Calculated values of maximum zone-centre phonon frequency without LO shift, minimum optical phonon frequency and lattice parameter a for crystals with the Heusler structure

I computed the maximum zone-centre phonon frequency without LO shift, minimum optical phonon frequency and lattice parameter a of 18 crystals with the Heusler structure at the PET-OMat-S level with UPET, and the table below summarizes the values.

| crystal | max. phonon at Γ, no LO shift (cm⁻¹) | min. optical phonon at Γ (cm⁻¹) | a (Å) |
|---|---|---|---|
| Ta2GaMo | 203.24 | 92.86 | 6.456 |
| VPd2Pb | 144.02 | 77.70 | 6.552 |
| TiFe2Sn | 253.52 | 226.50 | 6.044 |
| Zr2HfAl | 238.16 | 111.23 | 6.948 |
| VCo2Si | 305.48 | 193.02 | 5.672 |
| AlCo2Mo | 308.47 | 185.15 | 5.885 |
| MgZn2Pd | 255.72 | 120.18 | 6.273 |
| NbV2W | 258.73 | 157.97 | 6.249 |
| Ti2RuMo | 257.90 | 165.64 | 6.240 |
| Ta2HgMo | 177.17 | 102.50 | 6.616 |
| ScInPt2 | 203.94 | 53.08 | 6.601 |
| Ta2RuRe | 180.44 | 145.08 | 6.379 |
| Sr2LaIn | 95.03 | 38.47 | 8.491 |
| GaNi2Ru | 199.40 | 137.49 | 5.843 |
| CdCu2Pb | 109.73 | 61.55 | 6.683 |
| TiRe2Mo | 275.47 | 170.23 | 6.251 |
| Ac2ZnHg | 80.53 | 58.59 | 7.977 |
| LiGa2Ru | 385.24 | 154.42 | 6.069 |

Looking at the lattice parameters a and minimum optical phonon frequencies together, a larger lattice parameter a is mostly accompanied by a lower minimum optical phonon frequency. This does not hold for TiRe2Mo and GaNi2Ru. Although the lattice parameter a of TiRe2Mo is larger (6.251 Å compared with 5.843 Å), its minimum optical phonon frequency of 170.23 cm⁻¹ is higher than the 137.49 cm⁻¹ of GaNi2Ru. Sr2LaIn has the largest lattice parameter a in the table, at 8.491 Å, while the smallest lattice parameter a, 5.672 Å, belongs to VCo2Si.